I used VASP 6.6.1 with PBE to calculate the band gap, ionisation energy and electron affinity of the 10 films that contain silicon in this table. I did not relax the structures with the method used for these numbers. They were relaxed with PBEsol first.

```
crystal          crystal structure                   film  band gap (eV)  ionisation energy (eV)  electron affinity (eV)
Si3Sn(010)                    Fmm2       14.4 Å, H-capped          0.489                     4.4                   3.869
SiGe5(100)                    Imm2        8.0 Å, H-capped          1.137                     4.5                   3.342
Si3Ge(100)                    Fmm2        9.7 Å, H-capped          0.978                     4.7                   3.678
Si3Ge3SnC(010)                  Cm                  3.8 Å          0.656                     4.9                   4.236
SiC(10-10)                  P6_3mc       10.7 Å, H-capped          2.569                     5.0                   2.434
Si3N4(0001)                 P6_3/m                  7.3 Å          1.919                     5.8                   3.846
Si15P2N18(0001)                  –  7 Å, P at the surface          1.481                     5.8                   4.300
ZnSiS3(010)                     Cc                 22.2 Å          1.749                     6.0                   4.233
SiO2(001)                   rutile                  8.0 Å          2.553                     6.7                   4.187
SiGeO4(110)                 C222_1                 10.0 Å          3.792                     8.1                   4.261
```

The ionisation energy ranges from 4.4 eV for Si3Sn(010) to 8.1 eV for SiGeO4(110). Sorting by ionisation energy roughly sorts by band gap too, since higher ionisation energies tend to come with larger band gaps. One pair that does not fit is ZnSiS3(010) (ionisation energy 6.0 eV, band gap 1.749 eV) and SiC(10-10) (ionisation energy 5.0 eV, band gap 2.569 eV). The ionisation energy of ZnSiS3(010) is higher, and still its band gap is smaller.